Listed are 14 crystals that contain titanium and their density of states near the Fermi level and volume per atom. The calculations used LDA and were carried out in SIESTA. Unlike the other columns, the mean atomic mass needs no calculation. The formula fixes it.

| crystal | structure | DOS within 0.2 eV of the Fermi level (states/eV per atom) | mean atomic mass (u) | volume per atom (Å³) |
|---|---|---|---|---|
| TiNb | CsCl type | 1.820 | 70 | 16.400 |
| TiW | Fd-3m | 1.488 | 116 | 15.363 |
| TiTa3Ru4 | Cmmm | 0.923 | 124 | 14.823 |
| Ti2Co | antifluorite | 0.914 | 52 | 15.036 |
| Ti2CuSb3 | P-4m2 | 0.751 | 87 | 18.935 |
| Ti3AlC | Pm-3m | 0.564 | 37 | 13.932 |
| TiMoN | R3m | 0.552 | 53 | 11.775 |
| TiNi2PdSi4 | Pm | 0.469 | 48 | 12.957 |
| TiMoTe2Se2 | P-6m2 | 0.466 | 93 | 22.351 |
| TiTa2VSi4 | Pmm2 | 0.462 | 72 | 14.380 |
| Ti3TaSi4 | Pm | 0.453 | 55 | 14.275 |
| TiTaSi4 | Amm2 | 0.418 | 57 | 13.973 |
| ZrTiSi4 | F222 | 0.350 | 42 | 14.801 |
| ZrTiC2 | P4/mmm | 0.156 | 41 | 11.243 |

Crystals with a higher mean atomic mass tend to have a larger volume per atom as well. Compare TiTa3Ru4 with TiNb. With 124 u against 70 u, TiTa3Ru4 has the higher mean atomic mass. Its volume per atom, however, is smaller, at 14.823 Å³ against 16.400 Å³. TiMoTe2Se2 has the largest volume per atom in the table, 22.351 Å³. The smallest volume per atom belongs to ZrTiC2, at 11.243 Å³.